**Crystals of space group I4/mcm compared by mean nearest-neighbour distance and density**

For 7 crystals of space group I4/mcm, the mean nearest-neighbour distance and density given here were computed with PBEsol, using VASP 6.6.1. The mean atomic mass in the table is not a calculated result but follows directly from the chemical formula.

| crystal | mean nearest-neighbour distance (Å) | density (g/cm³) | mean atomic mass (u) |
|---|---|---|---|
| Ta5Ge3 | 2.639 | 14.3 | 140 |
| W2Si | 2.510 | 15.3 | 132 |
| Nb5Ge3 | 2.644 | 8.7 | 85 |
| GaInSe3 | 2.592 | 6.0 | 84 |
| Pd2B | 2.314 | 10.8 | 75 |
| V5Ge3 | 2.469 | 7.3 | 59 |
| MgHfO3 | 2.090 | 6.9 | 50 |

There is a broad tendency for the density to follow the mean atomic mass, so that a higher mean atomic mass mostly comes with a higher density. Not every pair follows it, however. For GaInSe3 the mean atomic mass is 84 u and for V5Ge3 it is 59 u, so GaInSe3 has the higher mean atomic mass, but its density of 6.0 g/cm³ is lower than the 7.3 g/cm³ found for V5Ge3.

The lower density of GaInSe3 follows from its atoms taking up more room than those of V5Ge3, 23.202 Å³ against 13.398 Å³ per atom, which outweighs their greater mass. Going down the group, the density rises without interruption, as the series V5Ge3 7.3 g/cm³, Nb5Ge3 8.7 g/cm³, Ta5Ge3 14.3 g/cm³ shows. At 15.3 g/cm³, the density of W2Si is the highest listed, whereas that of GaInSe3, at 6.0 g/cm³, is the lowest.